13 point defects in crystals that contain bismuth were calculated with r2SCAN in the unnamed code. The table gives their density of states near the Fermi level and distance to the site's neighbours.

| crystal | crystal structure | defect | DOS within 0.4 eV of the Fermi level (states/eV per atom) | mean distance to neighbours (Å) |
|---|---|---|---|---|
| NiAuSn6Bi2 | C2 | 5.56% In | 0.42 | 3.057 |
| Th5Bi3 | P6_3/mcm | 16.7% Sn | 1.08 | 3.450 |
| PdBi2 | C2/m | 12.5% Sn | 0.42 | 2.808 |
| Pt2Bi3 | P6_3/mmc | 4.17% Pb | 0.48 | 2.889 |
| Bi | R-3m | Ni-doped, cell of 32 atoms | 0.30 | 2.896 |
| Pd9Sn2Bi | P4/mmm | 12.5% Cd | 0.28 | 2.849 |
| La4BiSb | I4mm | Sn-doped, cell of 30 atoms | 1.10 | 3.409 |
| Ni3Sn3Bi | Cm | 16.7% Cu | 0.41 | 2.734 |
| PtBi2 | Pa-3 | 25% Ag | 0.41 | 2.905 |
| Bi2Se | P-3m1 | Cl-doped, cell of 36 atoms | 0.46 | 3.305 |
| Y2BiO2 | I4/mmm | F-doped, −0.75% biaxial strain in the (001) plane, cell of 25 atoms | 0.11 | 2.335 |
| Gd2BiO2 | I4/mmm | 10% F | 0.14 | 2.391 |
| CoBi3 | Pnma | 4.17% In | 0.59 | 2.763 |

Of all entries, Th5Bi3 with 16.7% Sn reaches the largest distance to the site's neighbours (3.450 Å), while F-doped Y2BiO2 has the smallest (2.335 Å). A larger distance to the site's neighbours tends to go with a higher density of states near the Fermi level in this set. Compare PtBi2 with 25% Ag with CoBi3 with 4.17% In: distance to the site's neighbours 2.905 Å and 2.763 Å, density of states near the Fermi level 0.41 states/eV per atom and 0.59 states/eV per atom. Here the larger distance to the site's neighbours comes with the lower density of states near the Fermi level.